**Calculated defect formation energy, outward shift of the neighbours and density of states near the Fermi level of platinum vacancies**

The defect formation energy, outward shift of the neighbours and density of states near the Fermi level of 11 platinum vacancies were calculated with PBEsol in the unnamed plane-wave code, and the results are collected in the following table.

| crystal | crystal structure | defect | defect formation energy (eV) | mean outward shift of neighbours (Å) | DOS within 0.4 eV of the Fermi level (states/eV per atom) |
|---|---|---|---|---|---|
| AuPt7 | Fm-3m | Pt vacancy (next to 12 Pt), cell of 31 atoms | 1.486 | −0.1 | 1.244 |
| Pt4Os | R-3m | Pt vacancy (next to 12 Pt), cell of 34 atoms | 1.150 | 0.0 | 1.127 |
| NbPt8 | I4/mmm | Pt vacancy (next to 1 Nb and 11 Pt), cell of 26 atoms | 1.701 | 0.0 | 0.784 |
| La3Pt3Bi4 | I-43d | Pt vacancy, cell of 39 atoms | 1.138 | −0.1 | 0.773 |
| LiZnPt6 | P4/mmm | Pt vacancy (next to 2 Li, 8 Pt and 2 Zn), cell of 31 atoms | 1.757 | 0.0 | 0.700 |
| CoNiPtSi3 | R3m | Pt vacancy, cell of 23 atoms | 1.946 | 0.0 | 0.515 |
| ThPt2Si2 | Immm | Pt vacancy, −1.2% biaxial strain in the (100) plane, cell of 24 atoms | 1.517 | −0.1 | 0.475 |
| PtSn4 | Ccce | Pt vacancy, cell of 29 atoms | 0.547 | −0.1 | 0.399 |
| Pt3Sn4 | R-3m | Pt vacancy (next to 1 Pt and 7 Sn), cell of 27 atoms | 0.500 | −0.1 | 0.371 |
| Ni2Pt2SiGe3 | Pm | Pt vacancy (next to 4 Ge, 4 Ni and 2 Si), cell of 31 atoms | 1.662 | −0.1 | 0.326 |
| Al3NiPt | Cm | Pt vacancy, −0.5% biaxial strain in the (11-20) plane, cell of 29 atoms | 3.111 | 0.0 | 0.275 |

As a rule, though not without exceptions, a larger outward shift of the neighbours goes together with a higher defect formation energy in this table. One exception is the Pt vacancy in Pt4Os compared with the Pt vacancy in Ni2Pt2SiGe3. Its outward shift of the neighbours of 0.0 Å exceeds the −0.1 Å of the Pt vacancy in Ni2Pt2SiGe3, while its defect formation energy of 1.150 eV is lower than the 1.662 eV of the Pt vacancy in Ni2Pt2SiGe3.

Averaging the defect formation energy over the 3 crystals that contain nickel gives 2.240 eV, compared with 1.224 eV for the rest. The defect formation energy ranges from 0.500 eV for the Pt vacancy in Pt3Sn4 up to 3.111 eV for the Pt vacancy in Al3NiPt.